Here we collect minimum optical phonon frequency, volume per atom and shear modulus of 10 crystals of space group Pmm2 that contain phosphorus, each value calculated with MACE-MPA-0 using MACE.

| crystal | min. optical phonon at Γ (cm⁻¹) | volume per atom (Å³) | shear modulus (GPa) |
|---|---|---|---|
| MgZnPI | 62.5 | 28.67 | 12.2 |
| In4Sb3P | 39.4 | 33.44 | 18.0 |
| GaTlAsP | 47.7 | 25.65 | 20.8 |
| GaInSbP | 62.4 | 28.00 | 23.8 |
| GaInAsP | 72.1 | 25.08 | 29.0 |
| AlInAsP | 84.9 | 24.76 | 31.2 |
| AlGaPN | 143.0 | 15.34 | 44.6 |
| B4SbAsP2 | 106.4 | 13.79 | 66.1 |
| Ta2WMoP4 | 74.8 | 14.76 | 128.8 |
| TaWMo2P4 | 81.3 | 14.46 | 137.2 |

The volume per atom is largest for In4Sb3P (33.44 Å³) and smallest for B4SbAsP2 (13.79 Å³). The volume per atom and the shear modulus tend to move in opposite directions: a larger volume per atom usually comes with a lower shear modulus. In4Sb3P and MgZnPI do not fit the tendency. With the larger volume per atom (33.44 Å³ against 28.67 Å³), In4Sb3P still has the higher shear modulus (18.0 GPa against 12.2 GPa).